### Poisson's ratio and maximum zone-centre phonon frequency without LO shift computed for crystals of space group Imm2

For 13 crystals of space group Imm2, the table reports Poisson's ratio and maximum zone-centre phonon frequency without LO shift as obtained from calculations with Stillinger-Weber. These calculations were carried out in LAMMPS.

```
crystal,Poisson's ratio,"max. phonon at Γ, no LO shift (cm⁻¹)"
Cd3TeSeS,0.2674,363.3
Cd2HgSeS2,0.2703,367.7
Cd4HgSe5,0.2732,256.1
Cd3Te2Se,0.2863,236.8
ZnCd2Te2Se,0.2993,290.0
Cd4HgTe4Se,0.3052,223.7
ZnCdHgSe3,0.3069,307.3
Zn5Te2Se3,0.3151,325.6
Zn3TeSeS,0.3241,426.4
Hg5TeSe3S,0.3449,333.2
Hg5Te4Se,0.3466,202.5
Hg3TeSeS,0.3496,332.9
Zn5TeSeS3,0.3523,445.7
```

Of the crystals listed, Zn5TeSeS3 has the highest Poisson's ratio, at 0.3523. The lowest Poisson's ratio belongs to Cd3TeSeS, at 0.2674. The table shows no clear relation between the Poisson's ratio and the maximum zone-centre phonon frequency without LO shift. In the series Zn3TeSeS 0.3241, Cd3TeSeS 0.2674, Hg3TeSeS 0.3496, one element moves down a group while the rest stays fixed. The Poisson's ratio does not change in one direction along it.